Films with (010) faces: electron affinity, ionisation energy, minimum direct gap and surface energy

The electron affinity, ionisation energy, minimum direct gap and surface energy shown for these 10 films with (010) faces come from PBE calculations run in Quantum ESPRESSO 7.5.

\begin{tabular}{lrrrrrr}
\hline
crystal & crystal structure & film & electron affinity (eV) & ionisation energy (eV) & minimum direct gap (eV) & surface energy (J/m²) \\
\hline
Mg2ZnSi3N6(010) & Cm & 13.8 Å & 3.3 & 4.539 & 1.21 & 0.9 \\
MgCd3O4(010) & Cm & 5.3 Å & 4.5 & 5.692 & 1.22 & 0.8 \\
Al2GaAs2P(010) & Cm & 6.0 Å & 5.0 & 5.358 & 0.69 & 0.8 \\
Al2In3As4P(010) & Cm & 8.4 Å & 3.9 & 5.168 & 1.26 & 0.5 \\
HfTiO4(010) & P2\_1/m & 3.6 Å & 4.0 & 7.820 & 3.96 & 0.4 \\
LiNO2(010) & Imm2 & 12.9 Å & 5.2 & 7.024 & 1.87 & 0.2 \\
K2TaAgS4(010) & Fddd & 10.1 Å & 3.4 & 5.051 & 1.74 & 0.2 \\
Cd4Te3Se(010) & Cm & 6.9 Å & 3.9 & 5.525 & 1.66 & 0.2 \\
Hg3TeSe2(010) & Imm2 & 6.8 Å & 4.6 & 5.115 & 0.49 & 0.2 \\
CsPbI3(010) & Pnma & 9.8 Å & 3.0 & 5.775 & 2.79 & 0.1 \\
\hline
\end{tabular}

The ionisation energy ranges from 4.539 eV for Mg2ZnSi3N6(010) to 7.820 eV for HfTiO4(010). The ionisation energy and the minimum direct gap mostly rise together across the table.

MgCd3O4(010) has a higher ionisation energy than K2TaAgS4(010) (5.692 eV against 5.051 eV). Its minimum direct gap, at 1.22 eV, is nevertheless smaller than the 1.74 eV of K2TaAgS4(010). For MgCd3O4(010) and CsPbI3(010), the ionisation energy is close, at 5.692 eV and 5.775 eV. The minimum direct gap, at 1.22 eV and 2.79 eV, is not.